Calculated values of lattice parameter a, maximum zone-centre phonon frequency without LO shift and elastic constant C44 follow for 6 crystals of space group F-43m that contain silver. Method: r2SCAN. Program: unnamed code.

```
crystal,a (Å),"max. phonon at Γ, no LO shift (cm⁻¹)",C44 (GPa)
GaAgPtRu,6.201,210.44,69.00
AlAgPtRu,6.189,250.80,88.19
TiAgPtRu,6.254,196.58,88.21
TaAgPtRu,6.313,201.54,122.32
AlNiAg2,6.175,230.80,44.66
NiCuAgSn,6.201,183.51,67.18
```

- The elastic constant C44 ranges from 44.66 GPa for AlNiAg2 to 122.32 GPa for TaAgPtRu.
- The trend is positive. Crystals whose lattice parameter a is larger usually show a higher elastic constant C44.
- NiCuAgSn and AlAgPtRu go against this. NiCuAgSn has the larger lattice parameter a (6.201 Å against 6.189 Å), yet its elastic constant C44 is lower: 67.18 GPa against 88.19 GPa.